## Results for point defects in crystals that contain oxygen: distance to the site's neighbours and maximum gap near the Fermi level

The distance to the site's neighbours and maximum gap near the Fermi level given here for 11 point defects in crystals that contain oxygen were obtained by calculation, with PBE as the method and Quantum ESPRESSO as the code.

| crystal | crystal structure | defect | mean distance to neighbours (Å) | max. gap near the Fermi level (eV) |
|---|---|---|---|---|
| GaBO3 | R-3c | 16.7% N | 1.46 | 1.928 |
| SiO2 | I-42d | Ge-doped, cell of 24 atoms | 1.75 | 5.300 |
| PbTiO3 | I4/m | 25% V | 1.88 | 1.624 |
| YAlO3 | R-3c | 8.33% N | 1.94 | 3.676 |
| ZrTi3O8 | C222 | Nb-doped, cell of 36 atoms | 1.99 | 2.355 |
| HfO2 | P2_1/c | N-doped, cell of 24 atoms | 2.13 | 2.701 |
| SrTiO3 | cubic perovskite | 12.5% Bi | 2.13 | 0.457 |
| GeSnO4 | P2_1/c | 25% In | 2.14 | 0.964 |
| LiAlO2 | P4_12_12 | 25% Zn | 2.18 | 3.108 |
| LuY2ScO6 | P3m1 | F-doped, cell of 30 atoms | 2.33 | 3.921 |
| Rb2Sn2O3 | R-3m | Ba-doped, cell of 28 atoms | 2.95 | 0.977 |

The maximum gap near the Fermi level gives little indication of the distance to the site's neighbours here, since the two do not follow each other in any clear way. The comparison of GeSnO4 with 25% In with Ba-doped Rb2Sn2O3 shows that nearly equal maximum gap near the Fermi level (0.964 eV against 0.977 eV) can come with a clearly different distance to the site's neighbours (2.14 Å against 2.95 Å).